## Films with (110) faces compared by density of states near the Fermi level and mean nearest-neighbour distance

None of the values in this table are measured. The density of states near the Fermi level and mean nearest-neighbour distance of these 10 films with (110) faces come from r2SCAN calculations carried out in VASP.

```
crystal        crystal structure                     film  DOS within 0.2 eV of the Fermi level (states/eV per atom)  mean nearest-neighbour distance (Å)
LiHg(110)              CsCl type                   11.5 Å                                                       0.37                               2.8343
WMo(110)               CsCl type                    4.4 Å                                                       0.97                               2.5783
AlRu2W(110)              Heusler                   10.7 Å                                                       0.53                               2.5692
AlRu(110)                      –  11 Å, Al at the surface                                                       0.94                               2.5655
ZnRu2Ge(110)              P4/mmm                    6.3 Å                                                       1.13                               2.5424
LiPd2Ge(110)             Heusler                    8.5 Å                                                       0.37                               2.5333
V2In(110)                 I4/mmm                    6.7 Å                                                       1.11                               2.5035
WAs(110)                  I4_1md                    3.5 Å                                                       0.83                               2.4952
TiAlCoCu(110)               Pmm2                    4.4 Å                                                       0.83                               2.3774
Nb2Cr2CN(110)               P4mm                    8.6 Å                                                       0.55                               2.0428
```

If we sort the table by mean nearest-neighbour distance, LiHg(110) comes out on top with 2.8343 Å and Nb2Cr2CN(110) at the bottom with 2.0428 Å. In this table there is no clear relation between mean nearest-neighbour distance and density of states near the Fermi level. The mean nearest-neighbour distance hardly differs between WMo(110) (2.5783 Å) and AlRu2W(110) (2.5692 Å). The density of states near the Fermi level, on the other hand, does: 0.97 states/eV per atom against 0.53 states/eV per atom.